Table of maximum atomic spin moment and gap between filled and empty levels, point defects in crystals that contain bromine

For 7 point defects in crystals that contain bromine, the maximum atomic spin moment and gap between filled and empty levels were calculated with r2SCAN+D3(BJ) in the unnamed code. The values are given below. The crystal structures had been relaxed beforehand with PBE+D3(BJ).

```
crystal      crystal structure                               defect  max. spin moment of an atom (μB)  gap between filled and empty levels (eV)
NaLiNb2Br12                 Pc            S-doped, cell of 32 atoms                             0.341                                      0.51
VBrCl                       Cm  Cl-on-Br antisite, cell of 36 atoms                             2.426                                      2.26
ZrHfBr8                     P2           Te-doped, cell of 40 atoms                             0.421                                      0.70
Ta2Br5Cl3                   Cm    Li interstitial, cell of 31 atoms                             0.155                                      0.00
Te6Br2O11                 Cmcm     O interstitial, cell of 39 atoms                             1.369                                      1.62
Cd2BrCl3                  P3m1            O-doped, cell of 24 atoms                             0.855                                      1.22
Nb2Br5Cl3                   Cm         Nb vacancy, cell of 29 atoms                             0.526                                      0.82
```

The Cl-on-Br antisite in VBrCl has the largest maximum atomic spin moment (2.426 μB) and the Li interstitial in Ta2Br5Cl3 the smallest maximum atomic spin moment (0.155 μB). The order by the gap between filled and empty levels and the order by the maximum atomic spin moment agree without exception.